# Computed density, density of states near the Fermi level and volume per atom of crystals of three elements

This entry collects the density, density of states near the Fermi level and volume per atom of 12 crystals of three elements. All values come from revPBE calculations run in SIESTA.

```
crystal,structure,density (g/cm³),DOS within 0.2 eV of the Fermi level (states/eV per atom),volume per atom (Å³)
TiCoSi,P-62m,5.65,0.795,13.212
Cu2TeSe,P-6m2,6.90,0.620,20.075
TiTaO4,Cmmm,7.00,0.515,11.584
VMoN2,P-3m1,7.62,0.500,9.531
TaNbO4,Cmmm,7.71,0.498,12.127
NbWMo2,P2/m,11.73,0.464,16.587
Co3PdSi4,Pm,6.43,0.417,12.775
NbCr3N4,P4/mmm,6.49,0.401,9.751
TiRe2Mo,Heusler,13.85,0.392,15.471
Ni3PtSi4,Pm,7.60,0.294,13.201
TaNb3P4,Imm2,7.48,0.228,16.203
ZrTiC2,P4/mmm,5.69,0.154,11.892
```

Of the crystals in the table, TiCoSi has the highest density of states near the Fermi level, at 0.795 states/eV per atom, and ZrTiC2 has the lowest, at 0.154 states/eV per atom. Across these crystals, knowing the density says little about the density of states near the Fermi level. The crystals VMoN2 and TaNb3P4 have nearly the same density, 7.62 g/cm³ and 7.48 g/cm³, but their density of states near the Fermi level differs clearly, at 0.500 states/eV per atom and 0.228 states/eV per atom.